Calculated densities of states near the Fermi level for crystals that contain palladium

We use VASP to calculate, with revPBE, the densities of states near the Fermi level of 9 crystals that contain palladium. The table collects the results. The calculations start from crystal structures that PBEsol has already relaxed. The formula fixes the mean atomic mass, so no calculation enters it.

| crystal | mean atomic mass (u) | DOS within 0.2 eV of the Fermi level (states/eV per atom) |
|---|---|---|
| PdPtTe2 (R3m) | 139 | 0.49 |
| AuPdSn8 (C222) | 125 | 0.38 |
| InPdSn2 (P-3m1) | 115 | 0.40 |
| Fe2PdPt (Pmmm) | 103 | 0.63 |
| PdPtSi2 (Pmn2_1) | 89 | 0.25 |
| MnInNiPd (F-43m) | 84 | 0.56 |
| Pd2SiGe (Pmc2_1) | 78 | 0.28 |
| CoPdGe2 (Pmn2_1) | 78 | 0.37 |
| ZrTi2PdSi4 (Pm) | 51 | 0.64 |

Of all entries, ZrTi2PdSi4 shows the highest density of states near the Fermi level (0.64 states/eV per atom), while PdPtSi2 shows the lowest density of states near the Fermi level (0.25 states/eV per atom). Here the density of states near the Fermi level gives no clear guide to the mean atomic mass.